**Calculated ionisation energy, electron affinity and band gap of films that contain strontium**

The table lists the ionisation energy, electron affinity and band gap of 7 films that contain strontium, calculated with HSE06 in VASP 6.6.1. Before these calculations, the structures had been relaxed with r2SCAN.

```
crystal           crystal structure    film  ionisation energy (eV)  electron affinity (eV)  band gap (eV)
RbSrCO3F(11-20)               P-6m2   7.9 Å                     6.5                    1.51            5.0
Sr2ZrTiO6(100)                 I4/m  11.2 Å                     7.1                    2.59            4.5
SrCaTi2O6(100)                I-42m  10.8 Å                     7.2                    3.20            4.0
SrCuSb(11-20)              P6_3/mmc   4.5 Å                     4.2                    2.51            1.7
SrAlSnH(11-20)                 P3m1   4.5 Å                     3.9                    3.19            0.8
Sr2Au2AsP(11-20)              P-6m2  11.0 Å                     3.9                    3.47            0.5
SrZrPI(11-20)                   R3m   4.0 Å                     2.8                    2.50            0.3
```

The highest ionisation energy belongs to SrCaTi2O6(100), at 7.2 eV. The lowest ionisation energy belongs to SrZrPI(11-20), at 2.8 eV. There is a general trend in the table. When the ionisation energy is higher, the band gap is in most cases larger as well. The trend does not hold for SrCaTi2O6(100) and RbSrCO3F(11-20). Although SrCaTi2O6(100) has the higher ionisation energy, 7.2 eV compared with 6.5 eV, its band gap of 4.0 eV is smaller than that of RbSrCO3F(11-20), 5.0 eV. Among the crystals, 3 contain oxygen. Their mean ionisation energy is 6.9 eV, while the other crystals have a mean of 3.7 eV.